Values of maximum zone-centre phonon frequency without LO shift and minimum optical phonon frequency for crystals of space group P-6m2

For each of 14 crystals of space group P-6m2, the table gives the maximum zone-centre phonon frequency without LO shift and minimum optical phonon frequency as calculated with PET-OMat-S in UPET.

| crystal | max. phonon at Γ, no LO shift (cm⁻¹) | min. optical phonon at Γ (cm⁻¹) |
|---|---|---|
| Ti3TaNb2C6 | 827 | -199 |
| Na6AsN | 263 | -96 |
| K3Au3Bi2 | 199 | -72 |
| Ga6CoCu | 195 | -32 |
| Cu2BiBr | 128 | -26 |
| Ta3GeS4O | 653 | 38 |
| Cr5W2N7 | 614 | 48 |
| ZrHfAl3C4 | 784 | 58 |
| NiRh5 | 252 | 59 |
| Ta4WN5 | 607 | 73 |
| Co2GeP | 326 | 165 |
| MgCuO2 | 546 | 183 |
| Ti2SeS | 328 | 201 |
| AlMoC2 | 666 | 206 |

Of the crystals listed, AlMoC2 has the highest minimum optical phonon frequency (206 cm⁻¹) and Ti3TaNb2C6 the lowest (-199 cm⁻¹). No clear relation between minimum optical phonon frequency and maximum zone-centre phonon frequency without LO shift appears in this table.

A negative value in the phonon table stands for an imaginary frequency. The presence of an imaginary frequency means the structure is not stable as given. Calculations of this kind do not show whether all of these crystals can be made. Some of them exist only on paper.